**Summary of computed outward shift of the neighbours, maximum shift of a host atom and gap between filled and empty levels for point defects in crystals that contain lead**

The following table contains the calculated outward shift of the neighbours, maximum shift of a host atom and gap between filled and empty levels for 7 point defects in crystals that contain lead. All values were obtained with PBE+D3(BJ) in VASP.

```json
[
  {"crystal": "MgPbO2", "crystal structure": "P4mm", "defect": "Pb vacancy, cell of 31 atoms", "mean outward shift of neighbours (Å)": 0.6, "max. shift of a host atom (Å)": 1.049, "gap between filled and empty levels (eV)": 0.8},
  {"crystal": "ZnPbTeSe", "crystal structure": "R3m", "defect": "Te-on-Pb antisite, cell of 28 atoms", "mean outward shift of neighbours (Å)": -0.1, "max. shift of a host atom (Å)": 1.045, "gap between filled and empty levels (eV)": 0.4},
  {"crystal": "MgPbI4", "crystal structure": "P-3m1", "defect": "Pb vacancy, cell of 23 atoms", "mean outward shift of neighbours (Å)": -0.2, "max. shift of a host atom (Å)": 0.210, "gap between filled and empty levels (eV)": 0.0},
  {"crystal": "MgPb3I8", "crystal structure": "P2/m", "defect": "Pb vacancy (site 2 of 2), cell of 23 atoms", "mean outward shift of neighbours (Å)": 0.0, "max. shift of a host atom (Å)": 0.154, "gap between filled and empty levels (eV)": 0.0},
  {"crystal": "SnPb2I4Br2", "crystal structure": "P3m1", "defect": "I-on-Br antisite (next to 3 Sn), cell of 36 atoms", "mean outward shift of neighbours (Å)": 0.1, "max. shift of a host atom (Å)": 0.120, "gap between filled and empty levels (eV)": 2.0},
  {"crystal": "SnPbO2", "crystal structure": "P4/nmm", "defect": "Pb-on-Sn antisite, cell of 32 atoms", "mean outward shift of neighbours (Å)": 0.1, "max. shift of a host atom (Å)": 0.084, "gap between filled and empty levels (eV)": 0.5},
  {"crystal": "PbBi4Te7", "crystal structure": "P-3m1", "defect": "Pb-on-Bi antisite (site 1 of 2), cell of 36 atoms", "mean outward shift of neighbours (Å)": 0.0, "max. shift of a host atom (Å)": 0.047, "gap between filled and empty levels (eV)": 0.0}
]
```

On the whole, the gap between filled and empty levels and the outward shift of the neighbours rose together: crystals whose gap between filled and empty levels was larger mostly also had a larger outward shift of the neighbours. The trend was broken by the Te-on-Pb antisite in ZnPbTeSe and the Pb vacancy in MgPb3I8: although the gap between filled and empty levels was larger for the Te-on-Pb antisite in ZnPbTeSe (0.4 eV) than for the Pb vacancy in MgPb3I8 (0.0 eV), the outward shift of the neighbours of the Te-on-Pb antisite in ZnPbTeSe was smaller, at -0.1 Å against 0.0 Å.